The values in the following table are the outward shift of the neighbours and defect formation energy of 9 point defects in crystals that contain carbon. I obtained them from PBEsol calculations carried out in VASP.

\begin{tabular}{lrrrr}
\hline
crystal & crystal structure & defect & mean outward shift of neighbours (Å) & defect formation energy (eV) \\
\hline
BC2N & Pmm2 & C-on-B antisite, cell of 32 atoms & -0.05 & 4.17 \\
ZrHf2C3 & P-3m1 & Zr-on-Hf antisite, cell of 24 atoms & 0.01 & 0.21 \\
Ta2VC3 & I4/mmm & C vacancy (next to 5 Ta and 1 V), cell of 29 atoms & 0.07 & 0.45 \\
TaMoC2 & P-6m2 & C vacancy, cell of 35 atoms & 0.03 & 1.32 \\
HfTi2CN2 & Imm2 & Hf vacancy, cell of 29 atoms & 0.05 & 5.27 \\
SiC & Imm2 & Si vacancy (site 2 of 3), cell of 29 atoms & 0.27 & 0.28 \\
TaSiC2 & P6\_3mc & Si-on-C antisite (next to 1 Si and 3 Ta), cell of 32 atoms & 0.31 & 2.41 \\
Nb2PC & P6\_3/mmc & P vacancy, cell of 31 atoms & 0.03 & 2.64 \\
NbSiC2 & P6\_3mc & Si vacancy, cell of 31 atoms & 0.18 & 4.56 \\
\hline
\end{tabular}

The largest outward shift of the neighbours in the table belongs to the Si-on-C antisite in TaSiC2 (0.31 Å), the smallest to the C-on-B antisite in BC2N (-0.05 Å). Sorting the crystals by defect formation energy brings no clear order into their outward shift of the neighbours. The defect energies are for neutral defects, with atoms exchanged with the pure elements.